For 16 crystals of space group Fmm2 that contain germanium we have calculated the mean nearest-neighbour distance and density with PET-MAD-S 1.6, using UPET 0.3.1, and the results are collected in the following table. Unlike the other columns, the mean atomic mass is not calculated but follows from the formula alone. Calculations of this kind do not show whether all of these crystals can be made, and some of them exist only on paper.

| crystal | mean nearest-neighbour distance (Å) | density (g/cm³) | mean atomic mass (u) |
|---|---|---|---|
| Ba4Mg2In2SiGe3 | 2.97 | 4.78 | 89.46 |
| Ba4Mg2In2Si3Ge | 2.96 | 4.43 | 82.04 |
| InRh2Ge3 | 2.64 | 8.94 | 89.75 |
| PdW3Si3Ge2 | 2.62 | 11.46 | 98.61 |
| CdRh2Ge3 | 2.62 | 8.96 | 89.35 |
| TaNbW6Si6Ge2 | 2.60 | 11.68 | 105.67 |
| W3Si4Ge2 | 2.60 | 10.74 | 89.90 |
| W5Si7Ge3 | 2.60 | 10.66 | 88.91 |
| W3Si5Ge | 2.59 | 10.36 | 84.95 |
| Cu12SiGeSn2 | 2.55 | 8.77 | 68.79 |
| Si2Ge4SnPb | 2.51 | 5.41 | 84.07 |
| SiGe2Sn | 2.46 | 4.59 | 73.01 |
| Ag2GePbS4 | 2.39 | 5.37 | 77.98 |
| Si9Ge2Sn | 2.38 | 3.13 | 43.06 |
| Si3Ge | 2.36 | 2.97 | 39.22 |
| Si3GeO8 | 1.61 | 2.15 | 23.74 |

Crystals with a larger mean nearest-neighbour distance tend to have a higher mean atomic mass as well, though the rule is not without exceptions. One departure from the rule is found in Ba4Mg2In2Si3Ge, whose mean nearest-neighbour distance of 2.96 Å is larger than the 2.60 Å of TaNbW6Si6Ge2, while its mean atomic mass of 82.04 u is lower than the 105.67 u of TaNbW6Si6Ge2.

The mean nearest-neighbour distance spans a range from 1.61 Å for Si3GeO8 up to 2.97 Å for Ba4Mg2In2SiGe3. Compare Ag2GePbS4 and Si3Ge, whose mean nearest-neighbour distance values, 2.39 Å and 2.36 Å, nearly coincide. The mean atomic mass is 77.98 u for Ag2GePbS4 and 39.22 u for Si3Ge, a clear difference.